### Crystals of space group R3m that contain selenium, calculated band gaps

We ran revTPSS calculations in VASP for 8 crystals of space group R3m that contain selenium. The table shows the resulting band gaps. The crystal structures were relaxed beforehand with PBE. The mean atomic mass is not a calculated result. It follows from the formula.

| crystal | band gap (eV) | mean atomic mass (u) |
|---|---|---|
| RbK3SeS4 | 1.36 | 46 |
| Mg2Zn3Se2S3 | 1.69 | 50 |
| Mg3ZnSe3S | 2.40 | 51 |
| MgZn4Se2S3 | 1.62 | 54 |
| Zn2SeS | 1.47 | 60 |
| Cu3SbSe4 | 0.00 | 79 |
| ZnHg3Se3S | 0.00 | 117 |
| ZnHg4Se5 | 0.00 | 126 |

The mean band gap is 1.90 eV for the 3 crystals that contain magnesium. It is 0.57 eV for all other entries. Where the mean atomic mass is higher, the band gap is usually smaller. Mg3ZnSe3S and RbK3SeS4 go against this tendency. Mg3ZnSe3S has the higher mean atomic mass (51 u against 46 u), but its band gap is larger (2.40 eV against 1.36 eV).